So what's in the table: 10 point defects in crystals that contain tantalum, with distance to the site's neighbours and density of states near the Fermi level for each, worked out using PBE+D3(BJ) in VASP.

| crystal | crystal structure | defect | mean distance to neighbours (Å) | DOS within 0.4 eV of the Fermi level (states/eV per atom) |
|---|---|---|---|---|
| TaTeS | P-6m2 | 25% N | 2.091 | 0.68 |
| TaAsCl | P-6m2 | S-doped, cell of 24 atoms | 2.436 | 0.46 |
| TaWSe2S2 | P3m1 | V-doped, cell of 24 atoms | 2.451 | 0.33 |
| TaWS4 | P-6m2 | Nb-doped, cell of 24 atoms | 2.456 | 0.33 |
| Ta3NbS8 | C2/m | 12.5% P | 2.473 | 0.43 |
| ZrTaSe4 | C2/c | 25% Al | 2.557 | 0.37 |
| TaSnSe4 | P-3m1 | 25% As | 2.605 | 0.29 |
| TaSe2 | CdI2 type | In-doped, −3% biaxial strain in the (0001) plane, cell of 27 atoms | 2.651 | 0.50 |
| TaWSe3S | P3m1 | Sb-doped, cell of 24 atoms | 2.739 | 0.27 |
| TaS2 | P6_3/mmc | Bi-doped, cell of 24 atoms | 3.008 | 0.57 |

Between density of states near the Fermi level and distance to the site's neighbours there's no clear relation in this table. The highest density of states near the Fermi level in the table belongs to TaTeS with 25% N, at 0.68 states/eV per atom, and the lowest to Sb-doped TaWSe3S, at 0.27 states/eV per atom.